This table gives calculated values of the density, formation energy and volume per atom for 12 crystals that contain nitrogen. The calculations used PET-OMat-S and were carried out in UPET. Of the quantities listed, the mean atomic mass alone is taken from the formula and not from the calculations. It should be recognized that such calculations cannot determine whether every crystal listed can actually be prepared. Several are known only from theory.

<table>
<tr><th>crystal</th><th>mean atomic mass (u)</th><th>density (g/cm³)</th><th>formation energy (eV/atom)</th><th>volume per atom (Å³)</th></tr>
<tr><td>TiVCrN3 (P-3m1)</td><td>32</td><td>5.9</td><td>-1.09</td><td>9.03</td></tr>
<tr><td>Al3BN4 (P3m1)</td><td>18</td><td>3.2</td><td>-1.17</td><td>9.53</td></tr>
<tr><td>Ti4VCN4 (R3m)</td><td>31</td><td>5.4</td><td>-1.49</td><td>9.54</td></tr>
<tr><td>ZrTiN2 (Cm)</td><td>42</td><td>6.3</td><td>-1.75</td><td>11.01</td></tr>
<tr><td>TaNb3N4 (Cmmm)</td><td>64</td><td>9.7</td><td>-0.91</td><td>11.02</td></tr>
<tr><td>AlIn2BN4 (Cm)</td><td>40</td><td>5.7</td><td>-0.26</td><td>11.79</td></tr>
<tr><td>Mg3SiGe2N6 (P31c)</td><td>28</td><td>3.8</td><td>-0.58</td><td>11.91</td></tr>
<tr><td>V3Ga2N (P4_132)</td><td>51</td><td>7.1</td><td>-0.62</td><td>12.00</td></tr>
<tr><td>ScIn2N3 (Immm)</td><td>53</td><td>7.0</td><td>-0.44</td><td>12.56</td></tr>
<tr><td>Y3ZrN4 (Cmmm)</td><td>52</td><td>6.2</td><td>-1.82</td><td>13.90</td></tr>
<tr><td>Ga2In5N7 (R3m)</td><td>58</td><td>6.5</td><td>-0.06</td><td>14.86</td></tr>
<tr><td>Al3Sb2N (I-4m2)</td><td>56</td><td>4.4</td><td>-0.12</td><td>21.50</td></tr>
</table>

The values of the volume per atom span the interval between 9.03 Å³, found for TiVCrN3, and 21.50 Å³, found for Al3Sb2N. A higher mean atomic mass is, for the most part, accompanied by a larger volume per atom.

One deviation concerns TaNb3N4 and Y3ZrN4. The mean atomic mass is higher for TaNb3N4, at 64 u against 52 u, but the volume per atom of TaNb3N4, 11.02 Å³, is smaller than that of Y3ZrN4, 13.90 Å³. Among the crystals in the table, 3 contain titanium. Their mean volume per atom is 9.86 Å³, compared with 13.23 Å³ for the remainder.